**Calculated density and volume per atom of crystals that contain lanthanum**

Calculations with PET-OMAD-S in UPET gave the density and volume per atom listed here for 9 crystals that contain lanthanum. The mean atomic mass was derived from the formula rather than computed.

```
crystal     structure  density (g/cm³)  volume per atom (Å³)  mean atomic mass (u)
LaAl4          I4/mmm              4.0                 20.51                 49.37
LaB3O6           C2/c              4.1                 10.83                 26.73
Sr3La4             Cm              4.8                 40.34                116.93
La2MoO6         I-42m              5.1                 16.85                 52.20
LaSc3As4        Pm-3m              5.3                 22.49                 71.68
La2Ti2O7        Fd-3m              5.7                 12.77                 44.14
La3AlN          Pm-3m              5.8                 26.00                 91.54
La3Ti2N3O4       Immm              6.5                 13.17                 51.54
LaAl2Pd2       P4/nmm              7.0                 19.21                 81.14
```

On the whole, the mean atomic mass rose with the volume per atom, though not in every case. A counterexample was LaAl4 compared with La2MoO6. Its volume per atom of 20.51 Å³ exceeded the 16.85 Å³ of La2MoO6, but its mean atomic mass of 49.37 u was lower than the 52.20 u of La2MoO6. The mean volume per atom was 13.41 Å³ for the 4 crystals that contain oxygen, against 25.71 Å³ for the rest.